**Titanium vacancies in crystals that contain nitrogen and their defect formation energy, maximum shift of a host atom, outward shift of the neighbours and density of states near the Fermi level**

We calculated the defect formation energy, maximum shift of a host atom, outward shift of the neighbours and density of states near the Fermi level of 11 titanium vacancies in crystals that contain nitrogen with r2SCAN, using the unnamed plane-wave code. The results are given in the table.

```
crystal     crystal structure                                                                                defect  defect formation energy (eV)  max. shift of a host atom (Å)  mean outward shift of neighbours (Å)  DOS within 0.4 eV of the Fermi level (states/eV per atom)
ZrHfTiN3                 P3m1                                                          Ti vacancy, cell of 23 atoms                           2.9                           0.11                                 0.102                                                       0.28
Ti2VCN2                  P3m1                                            Ti vacancy (next to 6 N), cell of 23 atoms                           3.6                           0.16                                 0.068                                                       0.32
Ti2InN               P6_3/mmc                                                          Ti vacancy, cell of 31 atoms                           2.7                           0.09                                 0.090                                                       0.44
Ti5Ge3N              P6_3/mcm                                            Ti vacancy (8-fold site), cell of 35 atoms                           2.3                           0.11                                −0.076                                                       0.59
Ti2N                 P4_2/mnm                                                          Ti vacancy, cell of 23 atoms                           1.7                           0.11                                 0.029                                                       0.56
ZrTi4N5                  I4/m                                                          Ti vacancy, cell of 29 atoms                           2.7                           0.14                                 0.099                                                       0.32
Zr2HfTi3N6                 Cm                                            Ti vacancy (site 1 of 3), cell of 35 atoms                           2.6                           0.14                                 0.093                                                       0.33
HfTi3CN3                  R3m  Ti vacancy (site 1 of 3), +4.5% biaxial strain in the (0001) plane, cell of 31 atoms                           3.1                           0.12                                 0.108                                                       0.30
ZrTi7N4                  Amm2                                            Ti vacancy (site 3 of 4), cell of 23 atoms                           3.9                           0.11                                 0.083                                                       0.57
HfTi4N5                  R-3m                                            Ti vacancy (site 1 of 2), cell of 39 atoms                           3.5                           0.09                                 0.083                                                       0.37
Ti3CN2                   C2/m                                            Ti vacancy (site 1 of 4), cell of 35 atoms                           4.1                           0.11                                 0.088                                                       0.28
```

The 3 crystals that contain carbon have a mean density of states near the Fermi level of 0.30 states/eV per atom. The others have a mean of 0.43 states/eV per atom. Crystals with a larger outward shift of the neighbours mostly have a lower density of states near the Fermi level. For the Ti vacancy in Ti2InN and the Ti vacancy in Ti2VCN2 the order is not as expected. The Ti vacancy in Ti2InN has a larger outward shift of the neighbours (0.090 Å against 0.068 Å) and a higher density of states near the Fermi level (0.44 states/eV per atom against 0.32 states/eV per atom). The Ti vacancy in ZrTi4N5 and the Ti vacancy in Ti3CN2 likewise depart from the trend. Of the two, the Ti vacancy in ZrTi4N5 has the larger outward shift of the neighbours (0.099 Å and 0.088 Å). The density of states near the Fermi level of the Ti vacancy in ZrTi4N5 (0.32 states/eV per atom) is nonetheless higher than that of the Ti vacancy in Ti3CN2 (0.28 states/eV per atom).

We consider neutral defects only. The energies assume that atoms are exchanged with the pure elements.